Each row of the table belongs to one of 9 crystals that contain selenium and gives minimum direct gap and formation energy, calculated with revPBE+D3(BJ) in SIESTA.

```
crystal      structure  minimum direct gap (eV)  formation energy (eV/atom)
In2SeS           P-3m1                      0.6                       -0.57
Al8Te2Se3S3       P3m1                      1.3                       -0.63
SrMgTeSe           R3m                      2.2                       -1.54
MgCd2Te2Se        P3m1                      0.8                       -0.46
Al2SeS           P-3m1                      2.4                       -0.79
Ga8Te2Se3S3       P3m1                      0.4                       -0.57
CaMgTeSe           R3m                      2.3                       -1.53
Mg3Se2S          I-4m2                      3.0                       -1.32
Mg4As2Se         P-6m2                      0.8                       -0.49
```

On the whole, the crystals with a higher formation energy are those with a smaller minimum direct gap, with some exceptions. Against the trend, the minimum direct gap of MgCd2Te2Se (0.8 eV) is larger than that of Ga8Te2Se3S3 (0.4 eV), even though the formation energy of MgCd2Te2Se is higher, -0.46 eV/atom against -0.57 eV/atom. Comparing Al2SeS with SrMgTeSe gives a further exception: the formation energy is higher for Al2SeS (-0.79 eV/atom) than for SrMgTeSe (-1.54 eV/atom), but the minimum direct gap is larger for Al2SeS (2.4 eV) than for SrMgTeSe (2.2 eV).